## Debye temperature, refractive index, longitudinal speed of sound and static permittivity of crystals that contain aluminium: calculated values

For 13 crystals that contain aluminium, I calculated the Debye temperature, refractive index, longitudinal speed of sound and static permittivity with PBEsol in VASP. The results are in the table below.

\begin{tabular}{lrrrrr}
\hline
crystal & structure & elastic Debye temperature (K) & long-wavelength refractive index & longitudinal speed of sound (km/s) & static relative permittivity \\
\hline
Mg2AlCuTe4 & I-42m & 204 & 2.75 & 3.856 & 9.54 \\
MgZnAl2Ga2O8 & Imm2 & 665 & 1.90 & 7.962 & 9.57 \\
AlGaB2N4 & P-42m & 1044 & 2.27 & 10.714 & 10.36 \\
Al6AsP5 & Cm & 499 & 2.92 & 7.441 & 10.70 \\
YAl2Ga2InN6 & C2 & 496 & 2.50 & 6.876 & 11.12 \\
ScAlCu2O4 & P-3m1 & 509 & 2.43 & 6.968 & 11.45 \\
ScAlN2 & P3m1 & 630 & 2.44 & 8.637 & 11.73 \\
Al3P2N & Cmc2\_1 & 604 & 2.85 & 8.450 & 11.83 \\
MgZn2Al3Sb3Te3 & Cm & 242 & 3.14 & 4.165 & 11.90 \\
Al2GaBN4 & Pmm2 & 892 & 2.24 & 9.879 & 12.09 \\
YAlO3 & P3m1 & 401 & 2.02 & 5.654 & 13.42 \\
YAlO3 & R32 & 599 & 1.99 & 7.724 & 17.96 \\
YScAl2N4 & C2/m & 743 & 2.86 & 8.654 & 36.16 \\
\hline
\end{tabular}

Crystals with a higher longitudinal speed of sound tend, on the whole, to have a higher Debye temperature as well. An exception can be seen in Al6AsP5, whose longitudinal speed of sound (7.441 km/s) is higher than that of ScAlCu2O4 (6.968 km/s), while its Debye temperature (499 K) is lower than that of ScAlCu2O4 (509 K). At 10.714 km/s, the longitudinal speed of sound of AlGaB2N4 is the highest in the table. That of Mg2AlCuTe4, at 3.856 km/s, is the lowest. The 3 crystals that contain magnesium have a mean longitudinal speed of sound of 5.328 km/s, the others one of 8.100 km/s.